We calculate the band gaps of 8 crystals of space group I-4m2 with PBE, running GPAW, and collect the results in this table. The calculations start from structures already relaxed with PBEsol. The formula alone fixes the mean atomic mass, so this column is not a calculated result.

```
crystal    mean atomic mass (u)  band gap (eV)
Ga2InBi2P                 117.2           0.00
MnTeO                      66.2           0.00
LaTaSi2O8                  42.0           3.08
CaNiAgP2                   53.7           0.00
Hf2SiPbO8                  60.0           2.24
YTaSi2O8                   37.8           3.50
AlIn2Sb2P                  88.5           0.27
ScTaSi2O8                  34.2           3.72
```

The series ScTaSi2O8 3.72 eV, YTaSi2O8 3.50 eV, LaTaSi2O8 3.08 eV replaces one element by the next one down its group, and the band gap drops at every step. In most cases, a crystal whose band gap is larger has a lower mean atomic mass. AlIn2Sb2P and CaNiAgP2 run against this tendency: AlIn2Sb2P has the larger band gap (0.27 eV against 0.00 eV), yet its mean atomic mass is higher (88.5 u against 53.7 u). The 4 crystals that contain silicon have a mean band gap of 3.14 eV. The others average 0.07 eV.